# Volume per atom, shear modulus, transverse speed of sound and maximum zone-centre phonon frequency without LO shift of crystals of space group P-3m1: calculated values

The table lists the volume per atom, shear modulus, transverse speed of sound and maximum zone-centre phonon frequency without LO shift of 9 crystals of space group P-3m1, calculated with PET-OMat-S in UPET.

```
crystal     volume per atom (Å³)  shear modulus (GPa)  transverse speed of sound (km/s)  max. phonon at Γ, no LO shift (cm⁻¹)
Hf2TaC3                    12.04                185.4                             3.748                                650.10
ZrNbC2                     12.19                164.5                             4.818                                659.38
Zr3CN2                     12.47                140.8                             4.497                                663.75
Ti3MoGe2                   15.51                 53.3                             2.786                                302.71
Co2PdSi6                   13.85                 45.9                             2.966                                367.69
Ti3Cu2Mo                   14.88                 34.6                             2.253                                236.94
Pb6SeS5                    27.53                 25.8                             1.859                                222.88
Co2CuAuSn2                 15.44                 24.9                             1.502                                211.54
In4Au3Sn2                  25.22                 14.2                             1.230                                119.38
```

The data showed a general tendency for the shear modulus to be lower where the volume per atom was larger. Against this tendency, the volume per atom of Ti3MoGe2 (15.51 Å³) exceeded that of Ti3Cu2Mo (14.88 Å³), while the shear modulus of Ti3MoGe2, at 53.3 GPa, was higher than that of Ti3Cu2Mo, at 34.6 GPa. A mean volume per atom of 12.23 Å³ was found for the 3 crystals that contain carbon, and one of 18.74 Å³ for the rest. Among these crystals, the volume per atom was largest for Pb6SeS5, with 27.53 Å³, and smallest for Hf2TaC3, with 12.04 Å³.